Data set on point defects in crystals that contain silicon, with density of states near the Fermi level and distance to the site's neighbours

This entry records density of states near the Fermi level and distance to the site's neighbours of 9 point defects in crystals that contain silicon. The values were calculated with PBEsol, using VASP.

```
crystal	crystal structure	defect	DOS within 0.4 eV of the Fermi level (states/eV per atom)	mean distance to neighbours (Å)
TiTaSi2Ge2	C2	12.5% In	0.302	2.8144
CaIn2Si2	Cmm2	As-doped, cell of 30 atoms	0.205	2.7811
Si5GeSn2	R3m	20% Ga	0.171	2.6226
Ni5Pt3Si4	P3m1	8.33% Bi	0.407	2.7500
VSi5C6	P-4m2	10% Sb	0.253	2.0825
Ti4Si3Ge	P2/m	6.25% Ta	0.582	2.7819
PdPtSi	I-4m2	Au-doped, +3% biaxial strain in the (001) plane, cell of 24 atoms	0.379	2.7311
HfCoNiSi2	I-4m2	11.1% Au	0.616	2.3946
Al2CoNi4Si3	Amm2	12.5% Ag	0.393	2.6755
```

Of the crystals listed, TiTaSi2Ge2 with 12.5% In had the largest distance to the site's neighbours, 2.8144 Å, and VSi5C6 with 10% Sb the smallest distance to the site's neighbours, 2.0825 Å. The data gave no sign of a clear link between density of states near the Fermi level and distance to the site's neighbours.